Table of volume per atom and density for crystals with the fluorite structure

Volume per atom and density were calculated for 10 crystals with the fluorite structure with PET-OMAD-S in UPET 0.3.1 and are collected below. Mean atomic mass is not a calculated result. It follows from the formula.

```
crystal  volume per atom (Å³)  density (g/cm³)  mean atomic mass (u)
PbF2                    17.11             7.93                 81.73
SrF2                    15.90             4.37                 41.87
SnO2                    10.95             7.62                 50.24
MgF2                    10.01             3.44                 20.77
LuN2                    12.04             9.33                 67.66
PtGe2                   17.97            10.48                113.45
CaH2                    12.74             1.83                 14.03
ZnGa2                   17.95             6.32                 68.28
RuSi2                   14.78             5.89                 52.41
CdH2                    10.24             6.19                 38.14
```

PtGe2 has the largest volume per atom in the table, 17.97 Å³. MgF2 has the smallest, 10.01 Å³. In most rows a larger volume per atom goes with a higher mean atomic mass. SrF2 and LuN2 go against the trend. Volume per atom: 15.90 Å³ and 12.04 Å³. Mean atomic mass: 41.87 u and 67.66 u, so the mean atomic mass of SrF2 is lower. CaH2 and SnO2 also go against the trend: CaH2 has the larger volume per atom (12.74 Å³ vs. 10.95 Å³), but its mean atomic mass is lower (14.03 u vs. 50.24 u).